What follows is a table of 11 crystals of four elements together with their longitudinal speed of sound, elastic constant C44 and volume per atom, each value calculated with PET-OMAD-S in UPET.

```
crystal     structure  longitudinal speed of sound (km/s)  C44 (GPa)  volume per atom (Å³)
Al3Ga3WO12         R3                               7.516        125                 9.546
Ti2TaNbN4         R3m                               7.297        197                 9.902
HfTi2CN2       I4/mmm                               7.554        135                10.353
Y2Sc2InN5         R3m                               7.415         99                12.657
Ga3In2AsN6       P3m1                               5.686         51                13.242
TiNbAlC         P-6m2                               7.309        114                13.919
GaIn3As2P2      P-4m2                               4.440         39                25.381
Al2InSbAs2      I-4m2                               4.559         38                26.634
SrMgCuSb2        P3m1                               3.496         21                26.667
KLiZnTe2        I-4m2                               2.890          6                27.544
Ga3InSb3As       P3m1                               3.756         19                28.503
```

The two properties tend to move in opposite directions: where the elastic constant C44 is higher, the volume per atom is usually smaller. The comparison between Ti2TaNbN4 and Al3Ga3WO12 departs from this pattern, since Ti2TaNbN4 has the higher elastic constant C44, 197 GPa against 125 GPa, while its volume per atom is larger, 9.902 Å³ against 9.546 Å³. The largest volume per atom in this set belongs to Ga3InSb3As (28.503 Å³), and the smallest volume per atom belongs to Al3Ga3WO12 (9.546 Å³). If the crystals that contain antimony are taken separately, their 3 values of volume per atom average 27.268 Å³, whereas the others average 15.318 Å³.